### Crystals that contain nitrogen: Poisson's ratio, volume per atom and Young's modulus

Using r2SCAN in the unnamed plane-wave code, I worked out the Poisson's ratio, volume per atom and Young's modulus for 8 crystals that contain nitrogen, and these calculated values make up the table below.

| crystal | structure | Poisson's ratio | volume per atom (Å³) | Young's modulus (GPa) |
|---|---|---|---|---|
| Sr3GaN3 | P6_3/m | 0.246 | 19.169 | 102.58 |
| InN | NiAs type | 0.373 | 12.965 | 131.23 |
| Sc2GaN3 | P-6m2 | 0.309 | 12.610 | 199.43 |
| ZrZnN2 | P3m1 | 0.300 | 12.279 | 231.48 |
| Sc3AlN4 | R-3m | 0.213 | 10.597 | 385.12 |
| AlN | zinc blende | 0.240 | 10.430 | 327.94 |
| Sc3Al2N5 | Immm | 0.213 | 10.179 | 397.71 |
| Ti3AlN4 | R-3m | 0.218 | 9.216 | 485.59 |

Looking at the volume per atom, the two ends of the range are Sr3GaN3 at 19.169 Å³ and Ti3AlN4 at 9.216 Å³. In most cases a higher Young's modulus goes with a smaller volume per atom. Sc3AlN4 and AlN are a case where the tendency fails, since Sc3AlN4 has the higher Young's modulus (385.12 GPa compared with 327.94 GPa) but a volume per atom that is larger (10.597 Å³ compared with 10.430 Å³). The mean volume per atom is 10.105 Å³ for the 4 crystals that contain aluminium and 14.256 Å³ for all the others.